For 6 crystals with the half-Heusler structure, the table gives the minimum direct gaps as calculated with HSE06 in Quantum ESPRESSO 7.5. Before these calculations, we relax the crystal structures with r2SCAN. The mean atomic mass does not come from the calculations. It follows from the formula.

| crystal | mean atomic mass (u) | minimum direct gap (eV) |
|---|---|---|
| LiZnP | 34.4 | 2.5 |
| VIrSi | 90.4 | 2.0 |
| VCoSi | 46.0 | 1.9 |
| TiAlAu | 90.6 | 1.3 |
| HfAlAu | 134.1 | 1.1 |
| ZrAlAu | 105.1 | 0.9 |

The minimum direct gap and the mean atomic mass mostly move in opposite directions in this table. VIrSi and VCoSi break the tendency. The minimum direct gap is larger for VIrSi (2.0 eV, against 1.9 eV), while the mean atomic mass is higher for VIrSi (90.4 u, against 46.0 u).